The elastic constant C33, Young's modulus and elastic constant C44 given here for 14 crystals that contain silver were obtained by calculation, using PET-OMAD-S as implemented in UPET. The column with the mean atomic mass is derived from the formula of each crystal rather than calculated.

| crystal | structure | mean atomic mass (u) | C33 (GPa) | Young's modulus (GPa) | C44 (GPa) |
|---|---|---|---|---|---|
| Al3Ag | P-6m2 | 47.2 | 137.12 | 68.40 | 20.9 |
| CuAg2PS4 | I-4 | 54.8 | 80.99 | 51.72 | 23.2 |
| AgGaS2 | P3m1 | 60.4 | 181.72 | 36.44 | 10.9 |
| MgAg2SnS4 | I-42m | 60.9 | 72.76 | 47.76 | 24.9 |
| ScAgSeS | R3m | 66.0 | 96.67 | 32.86 | 3.1 |
| AlCuAg | R3m | 66.1 | 193.94 | 116.34 | 46.0 |
| TiGa2Ag | P4/mmm | 73.8 | 141.04 | 112.03 | 52.7 |
| Ga4Ag3 | I4/mmm | 86.1 | 85.15 | 20.59 | 3.4 |
| Mg2Cd3Ag3 | P-6m2 | 88.7 | 140.68 | 91.92 | 38.4 |
| Ag6RhIr | P-6m2 | 117.8 | 255.62 | 135.81 | 46.2 |
| Ag3Pb3AsP2 | P-6 | 120.2 | 91.87 | 54.98 | 29.5 |
| InAg3Au | R3m | 127.1 | 159.73 | 82.92 | 39.0 |
| LaAgPb2 | P4/nmm | 165.3 | 65.53 | 52.65 | 17.2 |
| InAgAu4 | R3 | 168.4 | 183.01 | 62.64 | 29.4 |

The Young's modulus and the elastic constant C44 tend to go together in this table: a higher Young's modulus usually comes with a higher elastic constant C44. Compare Al3Ag with MgAg2SnS4. Although Al3Ag has the higher Young's modulus (68.40 GPa, against 47.76 GPa for MgAg2SnS4), its elastic constant C44 of 20.9 GPa is lower than the 24.9 GPa of MgAg2SnS4. Of all crystals in the table, TiGa2Ag has the highest elastic constant C44 (52.7 GPa) and ScAgSeS the lowest (3.1 GPa).